## Calculated elastic constant C44, volume per atom and Young's modulus of crystals that contain nickel

This table covers 16 crystals that contain nickel. Its columns give the elastic constant C44, volume per atom and Young's modulus, computed with PET-OMat-S using UPET.

| crystal | structure | C44 (GPa) | volume per atom (Å³) | Young's modulus (GPa) |
|---|---|---|---|---|
| CdNi6Hg2Pb3 | P-6m2 | 29.25 | 18.3 | 97 |
| Ni7Sb | Fm-3m | 90.67 | 11.8 | 177 |
| In2Ni | I4/mcm | 21.40 | 19.0 | 56 |
| NiIrSi | P-62m | 109.58 | 12.4 | 205 |
| MnFeNi9Pd | P4mm | 120.49 | 11.4 | 225 |
| Ni2TeSe | P-3m1 | 18.30 | 17.0 | 65 |
| FeCo2Ni | R-3m | 40.83 | 11.0 | 147 |
| CoNi2Cu | R-3m | 67.19 | 11.0 | 213 |
| Ta3Co2NiSi3 | P3m1 | 52.86 | 15.2 | 169 |
| BeFeNiSi | F-43m | 146.89 | 9.8 | 274 |
| CoNiGe4 | P4/mmm | 32.20 | 15.2 | 95 |
| Li2NiAg4Pt | R-3m | 20.14 | 15.5 | 57 |
| CoNi2Pd | P4/mmm | 109.32 | 12.0 | 217 |
| CaZnNiP2 | I-4m2 | 33.23 | 15.9 | 75 |
| Ni5Pd3Si2Ge2 | P3m1 | 45.85 | 13.1 | 94 |
| NiPt3 | Cu3Au type | 93.00 | 14.5 | 202 |

Now compare the Young's modulus with the volume per atom. Crystals whose Young's modulus is higher mostly have a smaller volume per atom. This is a tendency, not a strict rule. NiIrSi and FeCo2Ni break the pattern. The Young's modulus of NiIrSi is higher: 205 GPa against 147 GPa. But its volume per atom is larger: 12.4 Å³ against 11.0 Å³. In2Ni has the largest volume per atom here, 19.0 Å³. BeFeNiSi has the smallest, 9.8 Å³. Group the crystals. The 3 that contain iron have a mean volume per atom of 10.7 Å³. The remaining ones have a mean of 14.7 Å³.